# Computed lattice parameter a and formation energy for crystals of space group Pm-3n

We consider 10 crystals of space group Pm-3n. Their lattice parameter a and formation energy were calculated at the SevenNet-l3i5 level with SevenNet and are listed in the table.

| crystal | a (Å) | formation energy (eV/atom) |
|---|---|---|
| MgO | 5.64 | -2.57 |
| Ti3Pt | 5.04 | -0.69 |
| V3Pt | 4.82 | -0.43 |
| Nb3Pt | 5.21 | -0.39 |
| Nb3Sb | 5.31 | -0.27 |
| GaMo3 | 4.98 | -0.20 |
| V3Sb | 4.93 | -0.20 |
| VSi3 | 4.79 | -0.15 |
| Mn3Ga | 4.54 | -0.14 |
| Cr3Pt | 4.68 | -0.10 |

The values of the lattice parameter a span a range between Mn3Ga, at 4.54 Å, and MgO, at 5.64 Å. In general, the formation energy is lower where the lattice parameter a is larger, with some exceptions. Compared with Ti3Pt, Nb3Sb has a larger lattice parameter a (5.31 Å versus 5.04 Å) but a formation energy that is higher (-0.27 eV/atom versus -0.69 eV/atom), contrary to the general tendency.